For 7 crystals of space group P3m1 that contain bismuth, the table gives the Poisson's ratio, minimum optical phonon frequency and Debye temperature. The calculations used PBEsol as implemented in GPAW 26.7.0. The column for mean atomic mass is derived from the formula alone.

<table>
<tr><th>crystal</th><th>mean atomic mass (u)</th><th>Poisson's ratio</th><th>min. optical phonon at Γ (cm⁻¹)</th><th>elastic Debye temperature (K)</th></tr>
<tr><td>NaLi5Bi2</td><td>59</td><td>0.2020</td><td>37.39</td><td>237.3</td></tr>
<tr><td>B3BiSbAs</td><td>73</td><td>0.1804</td><td>69.74</td><td>441.9</td></tr>
<tr><td>Al3BiSbAs</td><td>81</td><td>0.2766</td><td>36.75</td><td>263.8</td></tr>
<tr><td>AlInBiP</td><td>95</td><td>0.3002</td><td>36.43</td><td>228.4</td></tr>
<tr><td>Al3Bi2As</td><td>96</td><td>0.2830</td><td>30.62</td><td>232.4</td></tr>
<tr><td>Ga2BiAs</td><td>106</td><td>0.2882</td><td>31.40</td><td>221.2</td></tr>
<tr><td>Al2InBi3</td><td>133</td><td>0.2981</td><td>23.99</td><td>176.0</td></tr>
</table>

There is a tendency for the minimum optical phonon frequency to decrease as the mean atomic mass increases. For B3BiSbAs and NaLi5Bi2 the order is not as expected. B3BiSbAs has a higher mean atomic mass (73 u against 59 u) and a higher minimum optical phonon frequency (69.74 cm⁻¹ against 37.39 cm⁻¹). B3BiSbAs has the highest minimum optical phonon frequency, at 69.74 cm⁻¹, and Al2InBi3 the lowest, at 23.99 cm⁻¹. For the 4 crystals that contain aluminium, the mean minimum optical phonon frequency is 31.95 cm⁻¹, against 46.18 cm⁻¹ for the rest.